**Computed effective electron mass, minimum direct gap and volume per atom of crystals that contain sodium**

This table gives the effective electron mass, minimum direct gap and volume per atom of 12 crystals that contain sodium. The values are results of calculations with PBEsol in VASP. The column for mean atomic mass is taken from the formula alone, not from the calculations.

| crystal | structure | electron mass (mₑ) | minimum direct gap (eV) | mean atomic mass (u) | volume per atom (Å³) |
|---|---|---|---|---|---|
| NaLiAs2Se4 | Cm | 0.124 | 0.6 | 62 | 22.41 |
| NaBiSe2 | R-3m | 0.161 | 1.2 | 97 | 26.39 |
| Na6I3N | Fm-3m | 0.196 | 0.7 | 53 | 29.94 |
| NaSb | P2_1/c | 0.234 | 0.6 | 72 | 29.04 |
| NaScSn2O6 | P4/mmm | 0.244 | 2.3 | 40 | 12.61 |
| Na2Si2Se5 | Cmcm | 0.260 | 2.5 | 55 | 26.33 |
| Na2ScInO4 | P-3m1 | 0.310 | 1.3 | 34 | 14.66 |
| NaAlO2 | P4_12_12 | 0.421 | 3.6 | 20 | 12.59 |
| BaNaHfNbO6 | F-43m | 0.487 | 2.4 | 53 | 13.31 |
| Na2CaZnF6 | P4/mmm | 0.578 | 4.7 | 27 | 14.89 |
| CsNaGeF6 | F-43m | 0.639 | 5.8 | 38 | 16.96 |
| KNa2TlF6 | Fm-3m | 0.657 | 3.7 | 40 | 19.28 |

On the whole, the volume per atom is larger where the mean atomic mass is higher. This is a tendency, not a law. Compare NaScSn2O6 and Na2CaZnF6. The mean atomic mass of NaScSn2O6 is higher, at 40 u against 27 u. Yet its volume per atom is smaller: 12.61 Å³ against 14.89 Å³.

BaNaHfNbO6 and CsNaGeF6 also run against the tendency. With 53 u, the mean atomic mass of BaNaHfNbO6 is higher than the 38 u of CsNaGeF6. The volume per atom of BaNaHfNbO6, at 13.31 Å³, is smaller than that of CsNaGeF6, at 16.96 Å³. At the top of the range lies Na6I3N, with a volume per atom of 29.94 Å³. At the bottom lies NaAlO2, with 12.59 Å³. The mean volume per atom is 13.29 Å³ among the 4 crystals that contain oxygen. It is 23.16 Å³ among all other entries.